# Point defects in crystals that contain aluminium: density of states near the Fermi level, distance to the site's neighbours, maximum atomic spin moment and change in volume per atom

Calculated values (r2SCAN, the unnamed code) of the density of states near the Fermi level, distance to the site's neighbours, maximum atomic spin moment and change in volume per atom for 10 point defects in crystals that contain aluminium follow.

| crystal | crystal structure | defect | DOS within 0.4 eV of the Fermi level (states/eV per atom) | mean distance to neighbours (Å) | max. spin moment of an atom (μB) | change in volume (%) |
|---|---|---|---|---|---|---|
| Nb4Al3 | P6/mmm | Cr-doped, cell of 28 atoms | 0.685 | 3.050 | 3.6 | -0.467 |
| AlPt | P2_13 | 3.12% Mn | 0.163 | 2.712 | 4.0 | 0.286 |
| AlFe3 | Fm-3m | Ge-doped, cell of 32 atoms | 0.768 | 2.493 | 2.7 | -0.311 |
| MnAlGe | P4/nmm | Hg-doped, cell of 24 atoms | 0.394 | 2.769 | 2.7 | 2.102 |
| Al4SbP3 | R3m | Fe-doped, cell of 32 atoms | 0.125 | 2.383 | 3.4 | -0.485 |
| Al2CuO4 | spinel | Fe-doped, cell of 28 atoms | 0.275 | 1.898 | 3.9 | 0.690 |
| AlNi | R-3m | Mn-doped, cell of 32 atoms | 0.461 | 2.623 | 3.3 | 1.050 |
| Sr2AlMoO6 | Fm-3m | Nb-doped, cell of 40 atoms | 0.208 | 1.982 | 0.6 | 0.620 |
| Al | fcc | Fe-doped, cell of 36 atoms | 0.378 | 2.749 | 2.4 | -1.220 |
| Mn3Al10 | P6_3/mmc | Fe-doped, cell of 26 atoms | 0.372 | 2.613 | 2.2 | -0.378 |

No clear link between maximum atomic spin moment and density of states near the Fermi level appears here. The largest maximum atomic spin moment in the table belongs to AlPt with 3.12% Mn (4.0 μB), the smallest to Nb-doped Sr2AlMoO6 (0.6 μB).